Comparing maximum zone-centre phonon frequency without LO shift and band gap across crystals of space group R3m

This table lists the maximum zone-centre phonon frequency without LO shift and band gap of 10 crystals of space group R3m. The values were calculated with PBEsol in VASP 6.6.1.

| crystal | max. phonon at Γ, no LO shift (cm⁻¹) | band gap (eV) |
|---|---|---|
| ScGaIn2N4 | 604 | 1.243 |
| AlGa3P3N | 561 | 0.000 |
| AlSiP | 491 | 1.003 |
| LiAlSe2 | 463 | 0.753 |
| Al2Ga3As2P3 | 445 | 1.126 |
| Al3Ga2Sb4As | 331 | 0.244 |
| GaIn4As2P3 | 326 | 0.000 |
| CdSnP2 | 325 | 0.000 |
| AlGa3InSb5 | 316 | 0.000 |
| Bi3As5 | 208 | 0.000 |

Crystals with a larger band gap tend to have a higher maximum zone-centre phonon frequency without LO shift as well. This is a general trend and not a strict rule. The trend does not hold for Al2Ga3As2P3 and AlGa3P3N. Al2Ga3As2P3 has a band gap of 1.126 eV, while AlGa3P3N has 0.000 eV. However, Al2Ga3As2P3 has a maximum zone-centre phonon frequency without LO shift of 445 cm⁻¹, which is lower than the 561 cm⁻¹ of AlGa3P3N.

We should note a known trend. PBEsol usually gives band gaps that are smaller than measured.